Calculated formation energy, mean nearest-neighbour distance and effective hole mass for crystals of space group C2/m

Values of formation energy, mean nearest-neighbour distance and effective hole mass for 7 crystals of space group C2/m. They were calculated in GPAW 26.7.0 with PBEsol.

| crystal | formation energy (eV/atom) | mean nearest-neighbour distance (Å) | hole mass (mₑ) |
|---|---|---|---|
| Rb2CaHfSe4 | -1.49 | 2.8753 | 0.41 |
| Na2LiY3S6 | -1.91 | 2.7347 | 0.67 |
| Li2ScBiS4 | -1.30 | 2.6214 | 0.64 |
| La8TeSe2SO8 | -3.08 | 2.5358 | 0.81 |
| ScAlN2 | -1.60 | 2.0958 | 0.41 |
| Si2GeSnO8 | -2.16 | 1.8297 | 1.31 |
| MgV2O6 | -2.44 | 1.7349 | 3.40 |

For formation energy, the top value is -1.30 eV/atom, for Li2ScBiS4. The bottom value is -3.08 eV/atom, for La8TeSe2SO8. Effective hole mass and formation energy tend to move in opposite directions. Where the effective hole mass is larger, the formation energy is mostly lower. Compare Li2ScBiS4 with ScAlN2. Li2ScBiS4 has the larger effective hole mass (0.64 mₑ against 0.41 mₑ), but its formation energy is higher (-1.30 eV/atom against -1.60 eV/atom).